**Films with (11-20) faces that contain tellurium: calculated electron affinity, band gap and ionisation energy**

The table lists 7 films with (11-20) faces that contain tellurium with their electron affinity, band gap and ionisation energy, calculated with optB86b-vdW in VASP. The geometries come from an earlier relaxation with PBEsol.

\begin{tabular}{lrrrrr}
\hline
crystal & crystal structure & film & electron affinity (eV) & band gap (eV) & ionisation energy (eV) \\
\hline
Hg2Pb3Te5(11-20) & – & 11 Å, Hg at the surface & 4.727 & 0.2 & 4.970 \\
MnTe(11-20) & wurtzite & 4.4 Å & 4.579 & 0.3 & 4.835 \\
LiGaTe2(11-20) & R3m & 8.7 Å & 4.354 & 1.0 & 5.385 \\
GeTe(11-20) & R3m & 22.9 Å & 4.322 & 0.4 & 4.760 \\
Ge2TeS(11-20) & R3m & 8.0 Å & 4.190 & 0.7 & 4.926 \\
HgCdTe2(11-20) & P3m1 & 6.9 Å & 4.022 & 1.4 & 5.392 \\
CdPbTe2(11-20) & R-3m & 4.4 Å & 4.002 & 1.0 & 5.005 \\
\hline
\end{tabular}

HgCdTe2(11-20) has the highest ionisation energy in the table, 5.392 eV, and GeTe(11-20) the lowest, 4.760 eV. The band gap and the ionisation energy tend to rise together: a larger band gap usually means a higher ionisation energy. For GeTe(11-20) and Hg2Pb3Te5(11-20), the band gap is 0.4 eV and 0.2 eV, and the ionisation energy is 4.760 eV and 4.970 eV. Here the crystal with the larger band gap has the lower ionisation energy, against the tendency.